## Shear modulus and volume per atom of crystals that contain gallium from calculation

We calculated the shear modulus and volume per atom of 13 crystals that contain gallium with PET-MAD-S 1.6 in UPET 0.3.1, and the table collects the results.

| crystal | structure | shear modulus (GPa) | volume per atom (Å³) |
|---|---|---|---|
| Sc2AlGaN4 | Imm2 | 156.58 | 10.200 |
| GaB6Sb2As5 | R3m | 85.58 | 16.155 |
| AlGa2In3N6 | Cm | 79.35 | 13.188 |
| GaBSbN | Pmn2_1 | 76.85 | 14.756 |
| AlGaAg2O4 | P-3m1 | 53.60 | 11.501 |
| Al3Ga3AsP5 | Cm | 46.62 | 20.782 |
| Ga2In2N3F3 | R3 | 46.49 | 13.617 |
| Ga5As4P | I-4m2 | 42.01 | 22.281 |
| Ga2SbP | P-4m2 | 37.35 | 24.323 |
| ZnAl3Ga4 | Cm | 36.48 | 18.922 |
| La3Ga2InPt3 | Amm2 | 29.97 | 22.599 |
| Ga2InSb3As2P4 | P1 | 24.64 | 24.757 |
| Al2GaAuSb4 | Cm | 16.53 | 29.347 |

- Comparing any two crystals, the one with the larger volume per atom usually has the lower shear modulus.
- The tendency does not hold for GaB6Sb2As5 and AlGaAg2O4. Although GaB6Sb2As5 has the larger volume per atom, 16.155 Å³ compared with 11.501 Å³, its shear modulus of 85.58 GPa is higher than the 53.60 GPa of AlGaAg2O4.
- Ga5As4P and ZnAl3Ga4 also do not follow the rule. Judged by volume per atom, Ga5As4P ranks above ZnAl3Ga4 (22.281 Å³ against 18.922 Å³), whereas its shear modulus is higher than that of ZnAl3Ga4, at 42.01 GPa compared with 36.48 GPa.